## Crystals that contain germanium: band gaps

For this exercise I calculated the band gaps of 11 crystals that contain germanium with GLLB-SC, running GPAW 26.7.0, and collected the results in the table below. All calculations start from structures relaxed with another method, rVV10. Only the mean atomic mass is not a calculated result here. The formula determines it.

| crystal | structure | band gap (eV) | mean atomic mass (u) |
|---|---|---|---|
| GePbI2Br2 | P2/m | 3.21 | 115.57 |
| Ge3SnI8 | R-3m | 2.85 | 112.65 |
| MgGe2SnO4 | P4mm | 2.81 | 44.03 |
| GeSnI4 | P2/m | 2.75 | 116.49 |
| Ge2SnPbSe2S2 | Pm | 1.63 | 86.65 |
| Ge2SnPbSe4 | Pm | 1.40 | 98.38 |
| GeS | R3m | 1.08 | 52.34 |
| GeSe | R3m | 1.03 | 75.80 |
| Ge4Sn4Te9S3 | P1 | 0.68 | 100.50 |
| Ge2Sn2Te3S3 | P2_1 | 0.63 | 86.17 |
| GeBiSbTe4 | R3m | 0.60 | 130.54 |

- Sorting the table by mean atomic mass does not bring the band gap values into any recognizable order.
- A mean band gap of 2.94 eV holds for the 3 crystals that contain iodine, and one of 1.23 eV for all others.
- The largest band gap in the table belongs to GePbI2Br2 (3.21 eV), the smallest to GeBiSbTe4 (0.60 eV).